# Table of effective hole mass, lattice parameter a, density and formation energy for crystals of space group Pmn2_1

We calculated the effective hole mass, lattice parameter a, density and formation energy of 10 crystals of space group Pmn2_1 with PBE+D3(BJ), using GPAW 26.7.0. The table collects the results.

```
crystal	hole mass (mₑ)	a (Å)	density (g/cm³)	formation energy (eV/atom)
SnO	0.9	3.3288	6.0	-1.2641
BiSbS2Br2	0.9	3.9765	5.8	-0.6923
PbO	3.2	3.5261	9.7	-1.0976
WMoTeSe3	1.1	3.3276	8.6	-0.5060
AlAuSe2	0.3	3.9273	6.8	-0.3501
WMoSe3S	0.8	3.2445	7.9	-0.7036
W2SeS3	0.7	3.1837	8.3	-0.8609
In2NCl	0.6	3.6206	4.8	-0.1690
WMoTe2SeS	1.1	3.3476	8.4	-0.4732
Al2SbAs	0.3	4.1790	4.0	-0.2298
```

Crystals with a higher density mostly have a larger effective hole mass too. W2SeS3 and SnO go against this. W2SeS3 has the higher density, 8.3 g/cm³ to 6.0 g/cm³, while its effective hole mass of 0.7 mₑ is smaller than the 0.9 mₑ of SnO.